**Computed maximum gap near the Fermi level and change in volume per atom for bismuth-doped crystals**

Calculations with GFN1-xTB in tblite 0.8.0 supply the maximum gap near the Fermi level and change in volume per atom of 18 bismuth-doped crystals, which the following table sets side by side.

```
crystal	crystal structure	defect	max. gap near the Fermi level (eV)	change in volume (%)
Cu2HgBr4	I-42m	Bi-doped, cell of 35 atoms	2.33	2.420
Si4GeC5	P3m1	Bi-doped, cell of 40 atoms	2.04	2.295
GeSiC2	P-4m2	Bi-doped, cell of 32 atoms	2.03	2.803
Si5SnC6	Cm	Bi-doped, cell of 48 atoms	1.95	0.729
SiC	I-4m2	Bi-doped, +0.5% biaxial strain in the (001) plane, cell of 32 atoms	1.90	1.438
Si3SnC4	R3m	Bi-doped, cell of 32 atoms	1.45	1.755
Si4SnC5	R3m	Bi-doped, cell of 40 atoms	1.45	1.945
BAs	zinc blende	Bi-doped, cell of 54 atoms	1.16	1.511
GeC	P6_3mc	Bi-doped, −2% biaxial strain in the (0001) plane, cell of 32 atoms	1.14	2.264
WMoSe3S	P3m1	Bi-doped, cell of 24 atoms	0.53	3.034
WSeS	P3m1	Bi-doped, cell of 36 atoms	0.46	0.772
WSe2	P6_3/mmc	Bi-doped, cell of 24 atoms	0.43	0.999
SiGe	wurtzite	Bi-doped, cell of 48 atoms	0.40	0.942
Si7Ge3	Cm	Bi-doped, cell of 30 atoms	0.39	1.370
Si8GeSn	R3m	Bi-doped, cell of 40 atoms	0.27	0.313
Si5Ge3	Cm	Bi-doped, cell of 32 atoms	0.24	1.337
Si3Ge5	P3m1	Bi-doped, cell of 72 atoms	0.23	0.531
WMoSe4	P-6m2	Bi-doped, +2.4% biaxial strain in the (0001) plane, cell of 24 atoms	0.22	-1.077
```

Between Bi-doped WMoSe4, at 0.22 eV, and Bi-doped Cu2HgBr4, at 2.33 eV, lie the maximum gaps near the Fermi level of all the other crystals. Where the change in volume per atom is larger, the maximum gap near the Fermi level tends to be larger too.

Compare Bi-doped WMoSe3S with Bi-doped Si5SnC6. The change in volume per atom is larger for Bi-doped WMoSe3S, 3.034 % against 0.729 %, and still the maximum gap near the Fermi level of Bi-doped WMoSe3S is smaller: 0.53 eV against 1.95 eV. Bi-doped GeC and Bi-doped SiC break the pattern too. Bi-doped GeC has the larger change in volume per atom, 2.264 % against 1.438 %, yet its maximum gap near the Fermi level of 1.14 eV is smaller than the 1.90 eV of Bi-doped SiC. Among the crystals, 7 contain carbon. Their mean maximum gap near the Fermi level is 1.71 eV, against 0.61 eV for all the others. Similar changes in volume per atom do not guarantee similar maximum gaps near the Fermi level. Bi-doped Si4GeC5 has 2.295 % and 2.04 eV, while Bi-doped GeC has 2.264 % and 1.14 eV.